Minimum direct gap, mean nearest-neighbour distance and density of crystals of two elements

The values of minimum direct gap, mean nearest-neighbour distance and density shown here for 16 crystals of two elements were obtained from calculations with LAK, run in VASP 6.6.1. The mean atomic mass depends only on the formula of a crystal and is therefore not part of the calculated results.

| crystal | minimum direct gap (eV) | mean atomic mass (u) | mean nearest-neighbour distance (Å) | density (g/cm³) |
|---|---|---|---|---|
| NaI (rock salt) | 4.5 | 74.9 | 3.2395 | 3.66 |
| CdS (P6_3mc) | 1.8 | 72.2 | 2.5859 | 4.50 |
| RuGe (P2_13) | 0.3 | 86.8 | 2.4706 | 9.69 |
| ZnCl2 (Pnnm) | 4.2 | 45.4 | 2.4168 | 3.53 |
| Si9Sn (I-4m2) | 0.8 | 37.1 | 2.3998 | 2.83 |
| Na2O (antifluorite) | 2.7 | 20.7 | 2.3796 | 2.48 |
| RuP2 (Pnnm) | 1.2 | 54.3 | 2.2771 | 6.03 |
| NbN (I4_1md) | 0.9 | 53.5 | 2.2571 | 7.77 |
| SnC (wurtzite) | 1.4 | 65.4 | 2.2036 | 6.56 |
| BAs (wurtzite) | 2.6 | 42.9 | 2.0858 | 5.06 |
| ZrO2 (Pca2_1) | 4.6 | 41.1 | 2.0701 | 5.81 |
| LiF (rock salt) | 10.3 | 13.0 | 1.9955 | 2.71 |
| Ga2O3 (R3m) | 2.7 | 37.5 | 1.9619 | 5.92 |
| SiC (R-3m) | 2.6 | 20.0 | 1.7695 | 3.01 |
| SiO2 (I4_1/amd) | 8.1 | 20.0 | 1.7592 | 3.88 |
| V2O5 (C2/c) | 1.7 | 26.0 | 1.7168 | 4.14 |

There is a general tendency for a larger mean nearest-neighbour distance to go with a higher mean atomic mass. A departure from this pattern is seen for Si9Sn and SnC. Their mean nearest-neighbour distances are 2.3998 Å and 2.2036 Å, so Si9Sn has the larger mean nearest-neighbour distance, but the mean atomic masses are 37.1 u and 65.4 u, so the mean atomic mass of Si9Sn is lower. In mean nearest-neighbour distance, the table spans from V2O5, at 1.7168 Å, up to NaI, at 3.2395 Å.